### Results for point defects in crystals that contain vanadium: maximum atomic spin moment, density of states near the Fermi level, change in volume per atom and distance to the site's neighbours

Each of the 9 point defects in crystals that contain vanadium in the table was calculated with PBE in the unnamed code, and the rows give the resulting maximum atomic spin moment, density of states near the Fermi level, change in volume per atom and distance to the site's neighbours.

| crystal | crystal structure | defect | max. spin moment of an atom (μB) | DOS within 0.4 eV of the Fermi level (states/eV per atom) | change in volume (%) | mean distance to neighbours (Å) |
|---|---|---|---|---|---|---|
| VMnB2O6 | R-3 | In-doped, cell of 40 atoms | 3.763 | 0.32 | 2.130 | 2.1721 |
| VMoN2 | P6_3/mmc | Co-doped, cell of 32 atoms | 1.802 | 0.42 | 0.271 | 2.1210 |
| VInO3 | R32 | 16.7% F | 1.752 | 0.34 | 4.934 | 2.1568 |
| V2In2S3O3 | C2 | 16.7% Cl | 1.485 | 0.42 | 2.029 | 2.8345 |
| ScNb2VB4 | Amm2 | Mn-doped, cell of 32 atoms | 1.228 | 0.47 | -0.548 | 2.3114 |
| Zr2VCoH6 | Amm2 | Mo-doped, cell of 30 atoms | 0.690 | 0.43 | -2.514 | 2.1219 |
| Ta2VSi3C6 | P3m1 | 4.17% N | 0.583 | 0.40 | -0.267 | 1.9648 |
| VSi3C4 | P3m1 | B-doped, cell of 32 atoms | 0.461 | 0.28 | 1.365 | 1.9373 |
| V3Co2NiSi3 | P3m1 | Mn-doped, cell of 36 atoms | 0.264 | 0.49 | 0.086 | 2.3624 |

In the density of states near the Fermi level column, the top value is found for Mn-doped V3Co2NiSi3 and the bottom value for B-doped VSi3C4, 0.49 states/eV per atom and 0.28 states/eV per atom respectively. As a rule, where the change in volume per atom is larger, the density of states near the Fermi level is lower. The change in volume per atom of VInO3 with 16.7% F is larger than that of B-doped VSi3C4, 4.934 % compared with 1.365 %, and still its density of states near the Fermi level is higher: 0.34 states/eV per atom for VInO3 with 16.7% F, 0.28 states/eV per atom for B-doped VSi3C4. A further exception is Mn-doped V3Co2NiSi3: its change in volume per atom of 0.086 % is larger than that of Mo-doped Zr2VCoH6 (-2.514 %), yet its density of states near the Fermi level of 0.49 states/eV per atom is higher than that of Mo-doped Zr2VCoH6, which is 0.43 states/eV per atom.